## Calculated outward shift of the neighbours and maximum shift of a host atom for point defects in crystals that contain antimony

We calculated the outward shift of the neighbours and maximum shift of a host atom of 8 point defects in crystals that contain antimony with PBEsol, using VASP 6.6.1. The table collects the results.

```
crystal       crystal structure                                                                                               defect  mean outward shift of neighbours (Å)  max. shift of a host atom (Å)
SrHfSb2Te2                 Pmm2          Sr-on-Te antisite (9-fold site), −0.75% biaxial strain in the (100) plane, cell of 24 atoms                                  0.10                          0.381
Al5Ga3Sb4As4               P3m1                                                    As-on-Al antisite (site 2 of 5), cell of 48 atoms                                  0.11                          0.188
In3Au2Sb                    R3m  Sb-on-Au antisite (next to 5 In and 3 Sb), +2% biaxial strain in the (0001) plane, cell of 24 atoms                                  0.15                          0.181
Mg3Sb2                     C2/m                  Mg vacancy (6-fold site), −2% biaxial strain in the (10-10) plane, cell of 29 atoms                                  0.02                          0.123
Mg4AlSb                    R-3m                                                   Sb-on-Mg antisite (10-fold site), cell of 24 atoms                                  0.02                          0.117
GaIn2SbAs2                 P3m1                                                                  As-on-Ga antisite, cell of 24 atoms                                  0.08                          0.116
InSbSe3                       –                                                           Sb-on-In antisite, sheet, cell of 20 atoms                                  0.05                          0.103
TaNb3Sb4                   Pmm2                                                    Ta-on-Nb antisite (site 1 of 3), cell of 32 atoms                                  0.00                          0.005
```

Crystals with a larger maximum shift of a host atom mostly have a larger outward shift of the neighbours too. The Sr-on-Te antisite in SrHfSb2Te2 and the Sb-on-Au antisite in In3Au2Sb go against this. The Sr-on-Te antisite in SrHfSb2Te2 has the larger maximum shift of a host atom, 0.381 Å to 0.181 Å, while its outward shift of the neighbours of 0.10 Å is smaller than the 0.15 Å of the Sb-on-Au antisite in In3Au2Sb. The maximum shift of a host atom ranges from 0.005 Å for the Ta-on-Nb antisite in TaNb3Sb4 up to 0.381 Å for the Sr-on-Te antisite in SrHfSb2Te2.